# Table of shear modulus and density of states near the Fermi level, crystals of space group P-43m

The table lists the shear modulus and density of states near the Fermi level of 7 crystals of space group P-43m, calculated with PBEsol in VASP. The column of mean atomic mass comes from the chemical formula alone.

<table>
<tr><th>crystal</th><th>shear modulus (GPa)</th><th>DOS within 0.2 eV of the Fermi level (states/eV per atom)</th><th>mean atomic mass (u)</th></tr>
<tr><td>Cu3SbTe4</td><td>21.81</td><td>0.54</td><td>103</td></tr>
<tr><td>Li3CrS4</td><td>5.19</td><td>0.46</td><td>25</td></tr>
<tr><td>In4Sb3N</td><td>8.50</td><td>0.44</td><td>105</td></tr>
<tr><td>Cu3PSe4</td><td>23.58</td><td>0.33</td><td>67</td></tr>
<tr><td>In3BSb4</td><td>23.85</td><td>0.09</td><td>105</td></tr>
<tr><td>Si7C</td><td>69.99</td><td>0.06</td><td>26</td></tr>
<tr><td>Ga4Sb3As</td><td>32.78</td><td>0.02</td><td>90</td></tr>
</table>

Where the shear modulus is higher, the density of states near the Fermi level is usually lower. Cu3SbTe4 has a higher shear modulus than Li3CrS4 (21.81 GPa against 5.19 GPa). Its density of states near the Fermi level is nevertheless higher: 0.54 states/eV per atom against 0.46 states/eV per atom.